Using VASP at the HSE06 level, we obtained the ionisation energy, band gap, electron affinity and maximum atomic spin moment of 6 single layers, as listed below. Each structure had been relaxed with r2SCAN+rVV10 before the present calculations.

```
crystal  ionisation energy (eV)  band gap (eV)  electron affinity (eV)  max. spin moment of an atom (μB)
NiH2O2                      4.2            3.0                     1.2                             1.726
CoCl2                       8.1            4.1                     4.0                             2.677
MnPS3                       6.3            2.0                     4.3                             4.501
CrClO                       7.7            3.3                     4.4                             2.938
CrCl3                       8.5            4.0                     4.5                             3.005
CrSBr                       7.1            1.9                     5.1                             3.096
```

The maximum atomic spin moment ranges from 1.726 μB for NiH2O2 to 4.501 μB for MnPS3. A larger maximum atomic spin moment is, for most entries, accompanied by a larger electron affinity. For MnPS3 and CrCl3, the trend does not hold: the maximum atomic spin moment is 4.501 μB for MnPS3 and 3.005 μB for CrCl3, whereas the electron affinity is 4.3 eV and 4.5 eV, respectively, so the electron affinity of MnPS3 is smaller.